Indium vacancies: calculated maximum atomic spin moment and maximum gap near the Fermi level

The table lists the maximum atomic spin moment and maximum gap near the Fermi level of 12 indium vacancies, calculated with PBEsol in VASP 6.6.1. The crystal structures had been relaxed beforehand with PBE.

```
crystal,crystal structure,defect,max. spin moment of an atom (μB),max. gap near the Fermi level (eV)
Al3InO6,R3,"In vacancy, cell of 39 atoms",0.42,3.33
AlInO3,R3c,"In vacancy, cell of 39 atoms",0.39,2.11
InHO2,Pmn2_1,"In vacancy, cell of 31 atoms",0.56,1.74
AlIn3O6,R3,"In vacancy (site 3 of 3), cell of 39 atoms",0.36,1.55
YSc2In3N6,Cm,"In vacancy (site 2 of 3), cell of 23 atoms",0.14,1.38
LiInSnO4,Pmc2_1,"In vacancy, cell of 27 atoms",0.51,1.25
LiInSe2,Pna2_1,"In vacancy, cell of 31 atoms",0.25,1.24
Al2InN3,Cm,"In vacancy (site 2 of 2), cell of 35 atoms",0.42,1.10
GaInTe2,–,"In vacancy (site 2 of 2), sheet, cell of 35 atoms",0.14,0.97
In4AsPO10,P1,"In vacancy (site 4 of 4), cell of 31 atoms",0.16,0.83
In2O3,R-3c,"In vacancy, cell of 29 atoms",0.49,0.78
InAlN2,Pmc2_1,"In vacancy, cell of 31 atoms",0.43,0.72
```

- Although the maximum gap near the Fermi level is almost equal for the In vacancy in LiInSnO4 and the In vacancy in LiInSe2 (1.25 eV against 1.24 eV), the maximum atomic spin moment differs clearly, at 0.51 μB and 0.25 μB.
- No consistent tendency linking the maximum gap near the Fermi level to the maximum atomic spin moment is observed in the table.
- A mean maximum atomic spin moment of 0.41 μB is obtained for the 7 crystals that contain oxygen, compared with 0.28 μB for the rest.